Crystals of space group P6_3/mmc, elastic constant C13, maximum zone-centre phonon frequency without LO shift, elastic constant C33 and mean nearest-neighbour distance

Below are 8 crystals of space group P6_3/mmc with their elastic constant C13, maximum zone-centre phonon frequency without LO shift, elastic constant C33 and mean nearest-neighbour distance. All values were calculated in LAMMPS at the EAM level.

```
crystal,C13 (GPa),"max. phonon at Γ, no LO shift (cm⁻¹)",C33 (GPa),mean nearest-neighbour distance (Å)
Ni2Pd,55.53,252,302.4,2.46
MgAlAu2,66.64,295,150.7,2.78
CoCu3,69.09,278,254.9,2.53
TiAg3,72.68,218,192.9,2.89
Ag3Pt,88.10,199,232.9,2.81
Ni2Mo,106.62,394,252.3,2.49
Au,135.38,119,223.9,2.88
Pd,140.75,210,287.5,2.74
```

Ni2Pd has the highest elastic constant C33, at 302.4 GPa. MgAlAu2 has the lowest, at 150.7 GPa. In crystals whose mean nearest-neighbour distance is larger, the elastic constant C33 is mostly lower. The trend fails for Au and MgAlAu2. Although the mean nearest-neighbour distance of Au is larger (2.88 Å, against 2.78 Å), its elastic constant C33 is higher, at 223.9 GPa against 150.7 GPa. The same happens with Pd against Ni2Mo. Pd shows the larger mean nearest-neighbour distance, 2.74 Å to 2.49 Å, while its elastic constant C33 of 287.5 GPa is higher than the 252.3 GPa of Ni2Mo.